The rows hold 12 crystals that contain nickel. Their Fermi velocity and density of states near the Fermi level are calculated values, obtained with PBE in FLEUR MaX-R8.1. PBEsol was used for the relaxation that preceded these calculations. Mean atomic mass comes from the formula alone, not from the calculations.

\begin{tabular}{lrrrr}
\hline
crystal & structure & mean Fermi velocity (×10⁵ m/s) & mean atomic mass (u) & DOS within 0.2 eV of the Fermi level (states/eV per atom) \\
\hline
NiPtRu2 & P4/mmm & 3.0 & 113.98 & 1.6 \\
CoNiRu2 & P2/m & 3.6 & 79.94 & 1.2 \\
NiAgAsCl & R3m & 2.8 & 69.23 & 0.7 \\
Fe2CoNi & P2/m & 2.7 & 57.33 & 1.0 \\
AlCoNi & I4mm & 1.8 & 48.20 & 1.4 \\
HfNi2W & Pmmm & 3.6 & 119.93 & 1.0 \\
Fe2NiPt & Cmmm & 4.3 & 91.37 & 0.6 \\
Ni2CuMo & Heusler & 2.0 & 69.22 & 1.0 \\
LiNiRhBi & F-43m & 3.7 & 94.38 & 0.8 \\
TaNiSi2 & P4/mmm & 4.1 & 73.95 & 0.6 \\
AlFeCoNi & P4mm & 2.5 & 50.11 & 0.8 \\
Ti2NiSi & I-4m2 & 2.1 & 45.63 & 1.0 \\
\hline
\end{tabular}

Sort the rows by mean atomic mass, and the Fermi velocity mostly rises along with it. Compare NiPtRu2 with TaNiSi2. The mean atomic mass is 113.98 u for NiPtRu2 and 73.95 u for TaNiSi2. The Fermi velocity is 3.0 ×10⁵ m/s and 4.1 ×10⁵ m/s. So NiPtRu2 has the higher mean atomic mass and yet the lower Fermi velocity. No crystal in the table exceeds Fe2NiPt in Fermi velocity, at 4.3 ×10⁵ m/s. None falls below AlCoNi, at 1.8 ×10⁵ m/s.